For 7 point defects in crystals that contain zirconium, the density of states near the Fermi level and defect formation energy given in the table were obtained from LDA calculations performed with Quantum ESPRESSO.

```
crystal,crystal structure,defect,DOS within 0.4 eV of the Fermi level (states/eV per atom),defect formation energy (eV)
ZrHfC2,Pmmn,"Zr vacancy, cell of 31 atoms",0.26,9.57
ZrSnTe,P4/nmm,"Te-on-Zr antisite, cell of 24 atoms",0.32,3.82
ScZr2C3,I4/mmm,"Sc vacancy, cell of 29 atoms",0.37,8.59
ZrAs,rock salt,"As vacancy, cell of 31 atoms",0.51,0.52
Zr2Zn,I4/mmm,"N interstitial, cell of 28 atoms",0.90,-3.62
ZrHfAl,Ima2,"Hf-on-Zr antisite, cell of 24 atoms",1.00,0.09
Zr2Ni,I4/mcm,"Zr-on-Ni antisite, cell of 24 atoms",1.09,2.79
```

The density of states near the Fermi level tends to decrease as the defect formation energy increases, so that crystals whose defect formation energy is higher mostly show a lower density of states near the Fermi level. For the Zr-on-Ni antisite in Zr2Ni and the N interstitial in Zr2Zn the tendency does not hold. With 2.79 eV, the defect formation energy of the Zr-on-Ni antisite in Zr2Ni is higher than the -3.62 eV of the N interstitial in Zr2Zn, yet its density of states near the Fermi level, 1.09 states/eV per atom, is higher than 0.90 states/eV per atom.